## Crystals that contain silicon: transverse speed of sound, minimum optical phonon frequency and Young's modulus

The table below holds 11 crystals that contain silicon. Its columns give the transverse speed of sound, minimum optical phonon frequency and Young's modulus. The values come from calculations with PET-OMat-S in UPET.

```
crystal               transverse speed of sound (km/s)  min. optical phonon at Γ (cm⁻¹)  Young's modulus (GPa)
ZrTiSi2 (Pmmm)                                    2.63                              −79                   93.2
Si4Ge5Sn (I-4)                                    3.31                               92                  112.6
Ni2IrRuSi8 (P4/mmm)                               2.70                              110                  122.2
V2CoNi2Si4 (P3m1)                                 3.02                              106                  132.2
Fe2Ni2Pt5Si (P4/mmm)                              1.96                               30                  156.3
NbWSi2 (Immm)                                     2.74                             −140                  180.7
PdRuSi2 (P2_1)                                    3.03                               93                  198.3
V2SiGe (Pmc2_1)                                   3.60                              138                  202.0
Lu2Ru3Si5 (Ibam)                                  3.14                               69                  208.3
Cr6GaSi (R-3m)                                    3.75                              153                  235.9
Si3N4 (P6_3/m)                                    6.13                              178                  302.0
```

The minimum optical phonon frequency is highest for Si3N4 (178 cm⁻¹). It is lowest for NbWSi2 (−140 cm⁻¹). Crystals with a higher minimum optical phonon frequency mostly have a higher transverse speed of sound as well. This is a tendency, not a strict rule. One exception is Ni2IrRuSi8 against Lu2Ru3Si5. Ni2IrRuSi8 has the higher minimum optical phonon frequency (110 cm⁻¹ against 69 cm⁻¹). Yet its transverse speed of sound is lower: 2.70 km/s against 3.14 km/s. In the phonon table, a negative frequency stands for an imaginary one. An imaginary frequency means that the structure is not stable in this form.